# Table of substitution energy, density of states near the Fermi level and distance to the site's neighbours: cadmium-doped crystals

The table collects calculated substitution energy, density of states near the Fermi level and distance to the site's neighbours for 8 cadmium-doped crystals. The method was PBEsol, and the program VASP.

| crystal | crystal structure | defect | substitution energy (eV) | DOS within 0.4 eV of the Fermi level (states/eV per atom) | mean distance to neighbours (Å) |
|---|---|---|---|---|---|
| Zr3Ag | P4/mmm | Cd-doped, −1% biaxial strain in the (001) plane, cell of 32 atoms | −0.4 | 1.19 | 3.0838 |
| Al4CuRu | R-3m | Cd-doped, cell of 24 atoms | 0.9 | 0.40 | 2.6067 |
| In4CuAg | I422 | Cd-doped, cell of 24 atoms | 0.4 | 0.37 | 2.8995 |
| Sb | R-3m | Cd-doped, cell of 32 atoms | 0.4 | 0.32 | 3.0593 |
| Al3In | I4/mmm | Cd-doped, cell of 32 atoms | 0.1 | 0.42 | 3.0189 |
| Ga4SiPb | R3m | Cd-doped, cell of 24 atoms | −0.1 | 0.40 | 2.9492 |
| NaZnH3 | cubic perovskite | Cd-doped, cell of 40 atoms | 2.7 | 0.11 | 2.6074 |
| LuAl3 | P6_3/mmc | Cd-doped, cell of 24 atoms | 0.4 | 0.38 | 2.9722 |

Crystals with a higher substitution energy mostly have a lower density of states near the Fermi level. The tendency has exceptions. One is Cd-doped Al4CuRu, which has a higher substitution energy than Cd-doped In4CuAg (0.9 eV against 0.4 eV) but a density of states near the Fermi level of 0.40 states/eV per atom, higher than the 0.37 states/eV per atom of Cd-doped In4CuAg. No crystal in the table exceeds Cd-doped Zr3Ag in density of states near the Fermi level, which reaches 1.19 states/eV per atom there, and none falls below Cd-doped NaZnH3, at 0.11 states/eV per atom.

The defect energies are for neutral defects, with atoms exchanged with the pure elements.